**Crystals of two elements: density of states near the Fermi level and Fermi velocity**

This table collects calculated density of states near the Fermi level and Fermi velocity for 9 crystals of two elements. The calculations were carried out in ABINIT 10.8.3 with WC. Prior to the calculations reported here, each structure was relaxed with PBEsol.

```
crystal,structure,DOS within 0.2 eV of the Fermi level (states/eV per atom),mean Fermi velocity (×10⁵ m/s)
AlAg,WC type,0.24,9.99
CaSi2,R-3m,0.25,4.07
TaB2,P6/mmm,0.33,8.91
AgO,P4_2/mmc,0.44,3.58
MoB2,P6/mmm,0.49,6.46
CuS,rock salt,0.50,7.87
CuO,P4_2/mmc,0.56,2.93
MnCo,CsCl type,0.84,3.37
CoPt,P4/mmm,1.10,3.87
```

The Fermi velocity ranges from 2.93 ×10⁵ m/s for CuO up to 9.99 ×10⁵ m/s for AlAg. On the whole, crystals with a higher density of states near the Fermi level have a lower Fermi velocity, although the pattern is not perfect. One exception concerns CuS and CaSi2. The density of states near the Fermi level is higher for CuS (0.50 states/eV per atom) than for CaSi2 (0.25 states/eV per atom), while the Fermi velocity of CuS, at 7.87 ×10⁵ m/s, is higher than that of CaSi2, at 4.07 ×10⁵ m/s.